**Table of elastic constant C12 and minimum optical phonon frequency for crystals that contain tellurium**

Below are 7 crystals that contain tellurium. For each, the elastic constant C12 and minimum optical phonon frequency were calculated with PET-MAD-S 1.6+D3(BJ), using UPET 0.3.1.

| crystal | structure | C12 (GPa) | min. optical phonon at Γ (cm⁻¹) |
|---|---|---|---|
| Al3Ga5Te8 | P3m1 | 20.0 | 12 |
| In2TeSe | P3m1 | 20.7 | 19 |
| Al4TeSe2S | R3m | 24.2 | 21 |
| Zn2TeSe | P3m1 | 39.4 | 50 |
| MgTe | wurtzite | 28.8 | 40 |
| Mg2TeS | P3m1 | 34.8 | 69 |
| GaCuTeS | R3m | 42.3 | 53 |

Among these crystals, the elastic constant C12 of GaCuTeS is highest, namely 42.3 GPa. That of Al3Ga5Te8 is lowest, namely 20.0 GPa. On the whole, the minimum optical phonon frequency is higher where the elastic constant C12 is higher. This is a tendency, not a law. Zn2TeSe is an exception. Its elastic constant C12 is higher than that of Mg2TeS (39.4 GPa against 34.8 GPa). Yet its minimum optical phonon frequency, 50 cm⁻¹, is lower than that of Mg2TeS, 69 cm⁻¹.